### Crystals of space group R-3 that contain oxygen compared by band gaps

These 9 crystals of space group R-3 that contain oxygen are listed with their band gaps, which we calculated with HSEsol in VASP 6.6.1. Before these calculations, the structures had been relaxed with PBEsol. No calculation is needed for the mean atomic mass, since the formula fixes it.

```
crystal	mean atomic mass (u)	band gap (eV)
In6MoO12	51.4	3.6
TiRuBi2O6	66.3	1.2
MgTiO3	24.0	5.3
MgSnO3	38.2	4.3
La2MgTiO6	44.6	4.9
TiGeO3	33.7	1.9
BaTiB2O6	30.3	4.2
MgGeO3	29.0	5.8
In6WO12	56.0	3.6
```

Band gap and mean atomic mass roughly move against each other: where the band gap is larger, the mean atomic mass is mostly lower. The trend fails for La2MgTiO6 and TiGeO3. La2MgTiO6 leads in band gap, 4.9 eV to 1.9 eV, and yet its mean atomic mass of 44.6 u is higher than the 33.7 u of TiGeO3.